Calculated substitution energy and density of states near the Fermi level for point defects in crystals that contain ruthenium

For 9 point defects in crystals that contain ruthenium, the substitution energy and density of states near the Fermi level were calculated with LDA in VASP 6.6.1. The results are listed in the table below.

\begin{tabular}{lrrrr}
\hline
crystal & crystal structure & defect & substitution energy (eV) & DOS within 0.4 eV of the Fermi level (states/eV per atom) \\
\hline
Ru3OsB8 & Amm2 & Fe-doped, cell of 36 atoms & -0.03 & 0.246 \\
Sr2TiRuO6 & P4/mmm & La-doped, cell of 40 atoms & -1.65 & 0.333 \\
Ga4CuRu & Pmmm & Pt-doped, cell of 24 atoms & -0.94 & 0.348 \\
Al8Cu3Ru & C222 & Li-doped, cell of 36 atoms & 0.42 & 0.394 \\
Al4Ni2AgRu & P4/mmm & Cu-doped, cell of 32 atoms & -0.63 & 0.429 \\
Hf2Ru2AsP & P-6 & Ge-doped, cell of 36 atoms & 0.24 & 0.477 \\
AlRu & CsCl type & Sb-doped, cell of 32 atoms & 1.54 & 0.590 \\
YRu3B2 & Cmmm & Sr-doped, −1.6\% biaxial strain in the (10-10) plane, cell of 36 atoms & 1.85 & 0.642 \\
MnRu2Sb & Heusler & Fe-doped, cell of 32 atoms & 0.31 & 0.653 \\
\hline
\end{tabular}

Of the crystals listed, Sr-doped YRu3B2 has the highest substitution energy, 1.85 eV, and La-doped Sr2TiRuO6 has the lowest, -1.65 eV. In most of the table, where the substitution energy is higher, the density of states near the Fermi level is higher as well. Fe-doped Ru3OsB8 and Pt-doped Ga4CuRu run against this tendency. Although the substitution energy of Fe-doped Ru3OsB8 is higher, -0.03 eV as against -0.94 eV, its density of states near the Fermi level (0.246 states/eV per atom) is lower than that of Pt-doped Ga4CuRu (0.348 states/eV per atom). Energies of the defects refer to the neutral state and to exchange of atoms with the pure elements.